The table lists the minimum optical phonon frequency, formation energy and maximum zone-centre phonon frequency without LO shift of 11 crystals that contain tin, calculated with PET-MAD-S 1.6+D3(BJ) in UPET 0.3.1.

\begin{tabular}{lrrrr}
\hline
crystal & structure & min. optical phonon at Γ (cm⁻¹) & formation energy (eV/atom) & max. phonon at Γ, no LO shift (cm⁻¹) \\
\hline
SnSeS & P3m1 & 141.4 & -0.50 & 322.70 \\
GeSnSe2S2 & C2/m & 81.1 & -0.35 & 342.23 \\
Sn4Se5S3 & P3m1 & 67.8 & -0.49 & 314.28 \\
SnPbP2 & R3m & 40.0 & 0.03 & 372.37 \\
MoSnS4 & P-6m2 & 37.4 & -0.59 & 411.80 \\
Sn4Se3S5 & P3m1 & 17.7 & -0.53 & 354.41 \\
TiSn2S6 & C2/m & 14.8 & -0.90 & 367.02 \\
Ba2SnPbCl8 & P4mm & -25.4 & -2.12 & 290.03 \\
Sr2SnPbF8 & P4mm & -34.0 & -3.35 & 498.46 \\
Ca2SnPbF8 & P4mm & -82.3 & -3.27 & 499.78 \\
SrCa2SnF8 & P4mm & -113.1 & -3.59 & 515.33 \\
\hline
\end{tabular}

For the majority of entries, a higher formation energy is accompanied by a higher minimum optical phonon frequency. SnPbP2 and SnSeS depart from this tendency. SnPbP2 has the higher formation energy (0.03 eV/atom against -0.50 eV/atom), yet its minimum optical phonon frequency (40.0 cm⁻¹) is lower than that of SnSeS (141.4 cm⁻¹). In the table, negative phonon frequencies denote imaginary frequencies. Where one occurs, the structure is not stable in the given form.